**Calculated elastic constant C44 and effective electron mass: crystals that contain phosphorus**

For 7 crystals that contain phosphorus, we calculated the elastic constant C44 and effective electron mass with PBE, using SIESTA. The results are collected in the table.

```
crystal            C44 (GPa)  electron mass (mₑ)
Sc3BePS4 (P-43m)          46               1.217
Al4As3P (I-42m)           54               0.311
AlIn2AsP2 (P3m1)          29               0.056
AlGaSbP (R3m)             31               0.143
AlP (zinc blende)         60               0.331
AlGa2AsP2 (P3m1)          40               0.100
B2PN (R3m)               176               0.410
```

The effective electron mass ranges from 0.056 mₑ for AlIn2AsP2 to 1.217 mₑ for Sc3BePS4. On the whole, the elastic constant C44 rises with the effective electron mass: where the effective electron mass is larger, the elastic constant C44 is mostly higher too. One exception is Sc3BePS4, whose effective electron mass of 1.217 mₑ is larger than the 0.331 mₑ of AlP, whilst its elastic constant C44, 46 GPa, is lower than 60 GPa.